### Results for crystals that contain cobalt: density, mean nearest-neighbour distance and minimum optical phonon frequency

Listed below are the density, mean nearest-neighbour distance and minimum optical phonon frequency of 11 crystals that contain cobalt, each of them calculated at the EAM level with LAMMPS 22 Jul 2025.

| crystal | structure | density (g/cm³) | mean nearest-neighbour distance (Å) | min. optical phonon at Γ (cm⁻¹) |
|---|---|---|---|---|
| Co3Cu5 | P-6m2 | 8.0 | 2.357 | −79.70 |
| Co2Ni | I4/mcm | 8.3 | 2.328 | −47.91 |
| Co3Ni3Cu2 | R-3m | 8.7 | 2.454 | 94.43 |
| CoCu3 | Pmm2 | 8.8 | 2.526 | 104.94 |
| Co3Ni4Cu | P2/m | 8.9 | 2.494 | 133.47 |
| Co2Cu2Ag | R-3m | 9.1 | 2.534 | 44.64 |
| TaCo6Mo | P4/mmm | 10.6 | 2.583 | 121.09 |
| FeCo2Ni4Au | Pmm2 | 10.7 | 2.512 | 106.15 |
| Co6NiPt | P-6m2 | 11.1 | 2.501 | 102.20 |
| Co2CuPt | Pmmm | 13.1 | 2.529 | 87.37 |
| Fe2Co3Au3 | Pmmm | 13.6 | 2.615 | 79.40 |

Looking across the table, the density is mostly higher where the mean nearest-neighbour distance is larger, even if this does not hold for every pair of crystals. An exception can be seen in Co2Cu2Ag compared with Co6NiPt, since Co2Cu2Ag has a larger mean nearest-neighbour distance (2.534 Å as opposed to 2.501 Å) but a lower density (9.1 g/cm³ as opposed to 11.1 g/cm³). The highest density in the table is found for Fe2Co3Au3, namely 13.6 g/cm³, and the lowest for Co3Cu5, namely 8.0 g/cm³. It should be borne in mind that the negative phonon frequencies in the table are imaginary frequencies, and that each of them indicates that the structure, as given, is not a stable one.